# Calculated effective electron mass and band gap for crystals that contain tin

This table holds the effective electron mass and band gap of 16 crystals that contain tin, calculated with mBJ in VASP. Structure relaxation was done earlier, with PBEsol. The mean atomic mass needs no calculation beyond the formula itself.

```
crystal      structure  mean atomic mass (u)  electron mass (mₑ)  band gap (eV)
Hf4Zn3SnO12       Im-3                    61               1.095          4.628
GeSnO4              C2                    43               0.725          4.661
Cs4SnS4          P-43m                    87               2.117          3.442
SiSn3O8           C2/m                    43               0.295          2.832
HfSiGeSnO8       I-4m2                    44               0.491          4.612
Tl2SnSe3           P-1                   127               0.370          0.997
SrCaSn2O6       P4/mmm                    46               0.265          3.069
ZnSi2SnO7           C2                    32               0.494          4.670
TiSiSn2O8        I-4m2                    37               0.604          3.860
In2Cd3SnO8          Cm                    58               0.285          1.782
ZrHf4SnO12        I222                    62               2.801          6.179
HfSn2Pb3O9      P4/mmm                    79               0.420          3.546
SiGe2SnO8           Pm                    35               0.321          3.462
SnC2O6              C2                    27               0.856          4.560
Ge2SnN4            R3m                    46               0.192          2.097
SiGe4Sn             C2                    73               0.110          0.712
```

Of all entries, ZrHf4SnO12 comes out with the largest band gap (6.179 eV). The smallest band gap is that of SiGe4Sn, at 0.712 eV. As a rule in this table, a larger effective electron mass goes together with a larger band gap. An exception is Cs4SnS4: its effective electron mass is larger than that of HfSiGeSnO8 (2.117 mₑ against 0.491 mₑ), yet its band gap is smaller (3.442 eV against 4.612 eV). Mean band gap: 3.988 eV for the 12 crystals that contain oxygen, 1.812 eV for the others.

Some of these crystals exist only on paper, and calculations of this kind cannot show which of them can be made.